## Formation energy, elastic constant C12 and elastic constant C11 of crystals that contain tantalum from calculation

Here I collect 15 crystals that contain tantalum and give their formation energy, elastic constant C12 and elastic constant C11, each calculated with PET-OMat-S using UPET 0.3.1.

```
crystal              formation energy (eV/atom)  C12 (GPa)  C11 (GPa)
TaCu (CsCl type)                           0.19     183.19        188
Ta6Si2Ge (P-62m)                          -0.37     140.88        314
Ta2VN3 (P-6)                              -1.07     211.54        464
Ti2TaC2N (I4mm)                           -1.12     187.32        500
Ti3Ta3Al2C4 (P-3m1)                       -0.74      88.47        342
TaAlSiC (R3m)                             -0.17     110.28        283
TaSi2 (P6_422)                            -0.47      69.24        337
TaNb (R-3m)                                0.29     209.43        150
TiTaCo3Ru3 (P4mm)                         -0.20     169.64        292
TaSbS8 (P422)                             -0.23      34.33        108
TaNb2V3N6 (P-6)                           -1.05     228.00        471
Ta2Ge2SnC (I-4m2)                          0.25     106.11         88
Ta3V8W (R3m)                              -0.12     158.92        275
Ta2Nb (P-3m1)                              0.00     162.94        218
Hf3Ta2Si (P6_3/mmc)                        0.05      78.92        201
```

Crystals with a higher formation energy mostly have a lower elastic constant C11. Ta2Nb and TaSbS8 go against this: with 0.00 eV/atom against -0.23 eV/atom, Ta2Nb has the higher formation energy, while its elastic constant C11 (218 GPa) is higher than that of TaSbS8 (108 GPa). The mean formation energy is -1.08 eV/atom for the 3 crystals that contain nitrogen and -0.13 eV/atom for all other crystals here. Of all the crystals here, TaNb has the highest formation energy (0.29 eV/atom), while Ti2TaC2N has the lowest (-1.12 eV/atom).